## Results for films with (110) faces: electron affinity and minimum direct gap

This memo collects calculated electron affinity and minimum direct gap for 9 films with (110) faces. The calculations were run with PBEsol in the unnamed code.

| crystal | crystal structure | film | electron affinity (eV) | minimum direct gap (eV) |
|---|---|---|---|---|
| HfNF(110) | half-Heusler | 9.1 Å | 1.908 | 3.4 |
| CuI(110) | zinc blende | 10.5 Å | 3.034 | 1.6 |
| GaN(110) | zinc blende | 8.0 Å | 4.269 | 1.7 |
| SnO2(110) | Pbcn | 3.7 Å | 5.997 | 1.7 |
| CdGeAs2(110) | – | 8 Å, As at the surface | 4.423 | 0.8 |
| MgZnTe2(110) | I-42d | 6.7 Å | 3.649 | 2.0 |
| CsCl(110) | CsCl type | 11.5 Å | 0.964 | 4.5 |
| TiO2(110) | P4_2/mnm | 9.7 Å | 5.990 | 1.4 |
| MgO(110) | – | 10 Å, Mg at the surface | 2.563 | 2.1 |

At the upper end of the minimum direct gap values is CsCl(110), with 4.5 eV. At the lower end is CdGeAs2(110), with 0.8 eV. The electron affinity and the minimum direct gap mostly move in opposite directions. A crystal with a larger electron affinity usually has a smaller minimum direct gap. One exception: SnO2(110) has a larger electron affinity than CdGeAs2(110) (5.997 eV against 4.423 eV), while the minimum direct gap of SnO2(110) is larger (1.7 eV against 0.8 eV).